### Notes on films that contain arsenic: mean nearest-neighbour distance, surface energy and work function

The table below covers 12 films that contain arsenic. Its columns give the mean nearest-neighbour distance, surface energy and work function. None of these values was measured. They come from r2SCAN calculations in VASP 6.6.1.

| crystal | crystal structure | film | mean nearest-neighbour distance (Å) | surface energy (J/m²) | work function (eV) |
|---|---|---|---|---|---|
| LaAsTe(010) | Pnma | 6.2 Å | 2.91 | 1.01 | 4.063 |
| KSnAs(10-10) | P6_3mc | 10.7 Å | 2.88 | 0.64 | 3.070 |
| AlInAs2(10-10) | P-3m1 | 6.7 Å | 2.65 | 0.57 | 5.218 |
| MoAs2(100) | C2/m | 7.9 Å | 2.56 | 1.23 | 4.614 |
| TaSiAs(100) | P4/nmm | 7.0 Å | 2.56 | 2.03 | 4.487 |
| ZrCuSiAs(100) | P4/nmm | 5.5 Å | 2.52 | 1.86 | 4.675 |
| Pd2As(10-10) | P-62m | 17.3 Å | 2.50 | 0.87 | 4.831 |
| RuAs(001) | Pnma | 12.7 Å | 2.45 | 1.55 | 4.998 |
| RuAs4(010) | P2_1/c | 7.6 Å | 2.42 | 1.29 | 4.833 |
| Cu2As(100) | P4/nmm | 5.6 Å | 2.36 | 0.93 | 4.960 |
| B5SbAs4(11-20) | R3m | 5.2 Å | 2.06 | 1.44 | 5.440 |
| B5Sb2AsP2(11-20) | R3m | 5.2 Å | 2.00 | 1.32 | 5.375 |

Crystals with a larger work function tend to have a smaller mean nearest-neighbour distance. AlInAs2(10-10) and Pd2As(10-10) break the pattern. AlInAs2(10-10) has the larger work function, at 5.218 eV against 4.831 eV. Its mean nearest-neighbour distance, 2.65 Å, is larger than the 2.50 Å of Pd2As(10-10). Of all crystals here, B5SbAs4(11-20) has the largest work function: 5.440 eV. KSnAs(10-10) has the smallest work function: 3.070 eV.